Crystals that contain tantalum compared by bulk modulus, volume per atom and longitudinal speed of sound

Listed below are 10 crystals that contain tantalum together with their bulk modulus, volume per atom and longitudinal speed of sound, as calculated in SevenNet 0.13.0 at the SevenNet-0+D3(BJ) level. Unlike the other columns, the mean atomic mass is fixed by the formula and was not computed.

\begin{tabular}{lrrrr}
\hline
crystal & bulk modulus (GPa) & mean atomic mass (u) & volume per atom (Å³) & longitudinal speed of sound (km/s) \\
\hline
NaTaO2 (P6\_3/mmc) & 173.54 & 59.0 & 10.809 & 5.6 \\
LiTa2CuO6 (R-3) & 181.48 & 52.8 & 10.923 & 5.9 \\
YScTaNbO8 (P2) & 122.12 & 44.6 & 12.345 & 5.5 \\
Y2TaNbO8 (P2) & 143.02 & 48.3 & 12.404 & 5.9 \\
TaGaO4 (C2/m) & 172.90 & 52.4 & 12.693 & 6.1 \\
Ba2TaAlO6 (P4/mmm) & 155.15 & 57.9 & 12.961 & 6.3 \\
KTaO3 (Cmmm) & 131.14 & 53.6 & 13.552 & 5.7 \\
ScTaPb2O6 (Amm2) & 112.43 & 73.6 & 13.874 & 4.5 \\
La2YTaO7 (Cmmm) & 137.11 & 60.0 & 14.720 & 5.8 \\
TaBi3O7 (P-1) & 100.24 & 83.6 & 14.790 & 4.1 \\
\hline
\end{tabular}

As a general trend, a crystal with a higher bulk modulus tends to have a higher longitudinal speed of sound too. The trend does not hold for NaTaO2 and Y2TaNbO8. Although the bulk modulus of NaTaO2 is higher (173.54 GPa against 143.02 GPa), its longitudinal speed of sound of 5.6 km/s is lower than the 5.9 km/s of Y2TaNbO8. The tendency fails too for LiTa2CuO6 relative to Ba2TaAlO6. The bulk modulus of LiTa2CuO6 is higher (181.48 GPa and 155.15 GPa respectively), but its longitudinal speed of sound is lower (5.9 km/s and 6.3 km/s respectively). A word of caution: calculations like these cannot establish that every crystal listed can be made, and some exist only on paper.